## Computed maximum shift of a host atom, outward shift of the neighbours and defect formation energy for a set of point defects in crystals that contain nitrogen

Listed below are 10 point defects in crystals that contain nitrogen together with their maximum shift of a host atom, outward shift of the neighbours and defect formation energy, as calculated with MACE-MPA-0 in MACE.

| crystal | crystal structure | defect | max. shift of a host atom (Å) | mean outward shift of neighbours (Å) | defect formation energy (eV) |
|---|---|---|---|---|---|
| ScAlN2 | P-4m2 | Al vacancy, cell of 31 atoms | 0.54 | 0.53 | 6.7 |
| Si5GeN8 | Cc | Si vacancy (site 4 of 5), cell of 27 atoms | 0.18 | 0.10 | 11.3 |
| TaWN2 | Pmm2 | Ta vacancy (site 2 of 2), cell of 23 atoms | 0.08 | 0.06 | 1.4 |
| VN | P6_3/mmc | V vacancy (site 2 of 2), cell of 31 atoms | 0.07 | 0.04 | 0.6 |
| Fe3N | P6_322 | Fe vacancy, cell of 23 atoms | 0.08 | -0.01 | 1.1 |
| Ta2W2CN | P2/m | N vacancy, cell of 23 atoms | 0.05 | -0.02 | 2.0 |
| CrMo3N4 | P-6m2 | Cr-on-Mo antisite (site 2 of 2), cell of 32 atoms | 0.06 | -0.05 | 0.1 |
| ScGaN2 | R-3m | Ga-on-Sc antisite, cell of 28 atoms | 0.06 | -0.05 | 3.9 |
| InAlN2 | I-42d | Al-on-In antisite, cell of 32 atoms | 0.20 | -0.20 | -2.6 |
| GaInAsN | P3m1 | N vacancy, cell of 35 atoms | 0.48 | -0.48 | 0.9 |

Knowing the maximum shift of a host atom of a crystal here tells us little about its outward shift of the neighbours, since the two do not appear to be related in any clear way. The maximum shift of a host atom spans a range from 0.05 Å for the N vacancy in Ta2W2CN to 0.54 Å for the Al vacancy in ScAlN2. The energies listed are for neutral defects, where atoms are exchanged with the pure elements.